Calculations with PBEsol in SIESTA supply the mean nearest-neighbour distance and band gap of 11 crystals of space group P-3m1 that contain oxygen, and these values make up the table below.

| crystal | mean nearest-neighbour distance (Å) | band gap (eV) |
|---|---|---|
| CrAg2O2 | 2.06 | 0.0 |
| GaInCu2O4 | 1.91 | 0.4 |
| In2O3 | 2.18 | 0.5 |
| AlInCu2O4 | 1.90 | 0.6 |
| La2YScO6 | 2.29 | 1.4 |
| LuGa2InO6 | 2.00 | 1.6 |
| NaLiTa2O4 | 2.15 | 1.6 |
| HfAl2CdO6 | 1.92 | 1.7 |
| Zr2TiO6 | 2.11 | 1.9 |
| La2O3 | 2.43 | 3.8 |
| YScAl2O6 | 1.93 | 3.8 |

Of the crystals in the table, La2O3 has the largest mean nearest-neighbour distance, at 2.43 Å, and AlInCu2O4 the smallest, at 1.90 Å. No clear tendency links the mean nearest-neighbour distance with the band gap in this set of crystals. With mean nearest-neighbour distances of 1.92 Å and 1.93 Å, HfAl2CdO6 and YScAl2O6 are almost alike in this respect, yet the band gap is 1.7 eV for the one and 3.8 eV for the other. The band gaps obtained with PBEsol usually fall below the measured values.